## Table of elastic constant C13 and density for crystals of space group P-3m1

This entry recorded the elastic constant C13 and density of 8 crystals of space group P-3m1. All values were calculated at the SevenNet-l3i5 level with SevenNet.

| crystal | C13 (GPa) | density (g/cm³) |
|---|---|---|
| CsAg3O2 | 12 | 5.166 |
| SrCa2N2 | 48 | 3.448 |
| ZnCu2PbO4 | 66 | 6.545 |
| Sc2GaInO6 | 83 | 4.870 |
| GdInO3 | 95 | 7.799 |
| TaNbN2 | 144 | 11.371 |
| Hf3Mo3Si2C4 | 165 | 9.693 |
| TaMo2C2N | 251 | 10.538 |

The table showed a tendency for crystals of higher elastic constant C13 to have a higher density. The tendency did not hold for SrCa2N2 and CsAg3O2. With a higher elastic constant C13 (48 GPa against 12 GPa), SrCa2N2 nevertheless had the lower density of the two (3.448 g/cm³ against 5.166 g/cm³). No crystal in the table exceeded TaMo2C2N in elastic constant C13, which came to 251 GPa, and none fell below CsAg3O2, at 12 GPa. Taken separately, the 4 crystals that contain oxygen averaged 64 GPa in elastic constant C13, while the others averaged 152 GPa. Some of these crystals exist only on paper, and calculations of this kind did not show whether all of them can be made.